## Volume per atom, shortest interatomic distance and density of elemental crystals, a worked exercise

We begin with a table of 8 elemental crystals, giving the volume per atom, shortest interatomic distance and density of each as calculated with PBE+D3(BJ) in the unnamed program.

```
crystal,volume per atom (Å³),shortest distance (Å),density (g/cm³)
Ga (Fmmm),18.2,2.671,6.4
C (graphite),8.8,1.423,2.2
Ge (diamond),23.1,2.468,5.2
Bi (R-3m),34.6,3.093,10.0
P (Cmce),17.6,2.228,2.9
P (black phosphorus),17.6,2.227,2.9
As (R-3m),20.9,2.535,6.0
Sb (R-3m),29.8,2.934,6.8
```

The shortest interatomic distance is largest for Bi (3.093 Å) and smallest for C (1.423 Å). Crystals with a higher density tend, on the whole, to have a larger shortest interatomic distance as well.